**The densities of crystals of space group I4/m**

In this example, UPET 0.3.1 and PET-OMAD-S were used to calculate the densities for 14 crystals of space group I4/m, and the results are collected in the table below. Unlike the other columns, the mean atomic mass comes from the formula alone, not from the calculations.

\begin{tabular}{lrr}
\hline
crystal & mean atomic mass (u) & density (g/cm³) \\
\hline
Li4SnO4 & 23 & 3.5 \\
Mg4ZnO5 & 24 & 4.3 \\
KIr4O8 & 72 & 9.9 \\
Li4NbO4 & 21 & 3.2 \\
Nb4C5 & 48 & 6.8 \\
ZrHf4N5 & 88 & 12.7 \\
Ta5Sb4 & 155 & 12.5 \\
RbRu4O8 & 48 & 6.6 \\
Ta4N5 & 88 & 13.3 \\
Ti5Te4 & 83 & 6.7 \\
YAl4N5 & 27 & 4.6 \\
Nb5As4 & 85 & 7.7 \\
TiAlBi2O6 & 59 & 8.6 \\
Na4IrO4 & 39 & 4.9 \\
\hline
\end{tabular}

The highest density belongs to Ta4N5, at 13.3 g/cm³. At the other end sits Li4NbO4, whose density of 3.2 g/cm³ is the lowest in the table. One trend stands out: when the mean atomic mass is higher, the density is in most cases higher too. Exceptions do occur, such as Ti5Te4 compared with TiAlBi2O6. With 83 u against 59 u, Ti5Te4 has the higher mean atomic mass, but its density (6.7 g/cm³) is lower than that of TiAlBi2O6 (8.6 g/cm³). Since density is mean atomic mass divided by volume per atom, heavier atoms can be outweighed by a larger volume. That is what happens for Ti5Te4: its volume per atom is 20.740 Å³, against 11.372 Å³ for TiAlBi2O6, so it ends up less dense despite its heavier atoms.